Calculations with PBE in VASP have now been completed for 14 crystals of space group R3m, and the table presents the resulting static permittivity, elastic constant C13 and longitudinal speed of sound.

\begin{tabular}{lrrr}
\hline
crystal & static relative permittivity & C13 (GPa) & longitudinal speed of sound (km/s) \\
\hline
TiSiC2 & 19.9 & 94 & 8.799 \\
NaScPBr & 16.5 & 17 & 4.429 \\
HfZnP2 & 15.9 & 42 & 3.885 \\
ScAlO3 & 15.7 & 138 & 9.244 \\
CsScPBr & 15.1 & 17 & 3.639 \\
GaAlP2 & 11.6 & 38 & 6.789 \\
AlBSbP & 11.6 & 35 & 6.387 \\
ScAlN2 & 11.4 & 91 & 8.460 \\
Al2GaB2N5 & 11.2 & 92 & 9.543 \\
Al7As5P2 & 11.2 & 36 & 6.243 \\
Al5As3P2 & 11.1 & 36 & 6.450 \\
GaAlN2 & 9.6 & 75 & 8.451 \\
AlAsO3 & 9.5 & 21 & 6.064 \\
MgAlInO4 & 9.2 & 107 & 7.206 \\
\hline
\end{tabular}

For the 7 entries that contain phosphorus, the mean elastic constant C13 amounts to 32 GPa, as against 88 GPa for the remainder. On the whole, longitudinal speed of sound and elastic constant C13 move in the same direction across the table, although individual crystals depart from this. One departure from the trend concerns AlBSbP and HfZnP2. With a longitudinal speed of sound of 6.387 km/s, AlBSbP lies above HfZnP2 at 3.885 km/s, but its elastic constant C13, 35 GPa, is lower than that of HfZnP2, 42 GPa. A further exception is found for ScAlN2 and MgAlInO4. The longitudinal speed of sound of ScAlN2 is higher (8.460 km/s against 7.206 km/s), yet its elastic constant C13 is lower than that of MgAlInO4 (91 GPa against 107 GPa).